For 12 crystals of space group I2_12_12_1 the calculated density and longitudinal speed of sound are given below. The calculations used r2SCAN and were run in VASP 6.6.1.

```
crystal,density (g/cm³),longitudinal speed of sound (km/s)
InAgTeSe,5.75,3.323
AlGaBiAs,5.85,4.193
CdSiSbAs,5.17,4.330
MgGeSbAs,4.38,4.376
AlGaSbAs,4.71,4.941
SiSn,4.54,5.133
CdSiAsP,4.54,5.293
MgGeAsP,3.62,5.495
AlGaAsP,3.90,6.142
MgSiAsP,2.98,6.337
SiGe,3.92,6.561
SiC,3.03,11.124
```

Of all entries, AlGaBiAs shows the highest density (5.85 g/cm³) and MgSiAsP the lowest (2.98 g/cm³). On the whole, the longitudinal speed of sound falls as the density rises: where the density is higher, the longitudinal speed of sound is mostly lower. The tendency does not hold for SiGe and MgGeAsP. Although SiGe has the higher density, 3.92 g/cm³ compared with 3.62 g/cm³, its longitudinal speed of sound of 6.561 km/s is higher than the 5.495 km/s of MgGeAsP.